**Crystals of space group Pmmn, calculated net spin moments per atom**

For 9 crystals of space group Pmmn, the net spin moments per atom given below were calculated with r2SCAN, using VASP. These calculations used structures relaxed in advance with PBE+U. The mean atomic mass is determined by the formula and requires no calculation.

```
crystal    mean atomic mass (u)  net moment per atom (μB)
K5FeO4                    31.53                      0.50
MnHg2O3                   84.02                      0.00
V4Tl3O8                   62.99                      0.40
ZnCdFe4O8                 37.80                      0.00
SrV3O7                    32.04                      0.27
SrCr3O7                   32.33                      0.55
Li5CrO4                   15.07                      0.00
V2InO5                    37.09                      0.38
K5VO4                     31.04                      0.19
```

The mean atomic mass does not vary in any consistent way with the net spin moment per atom among these crystals.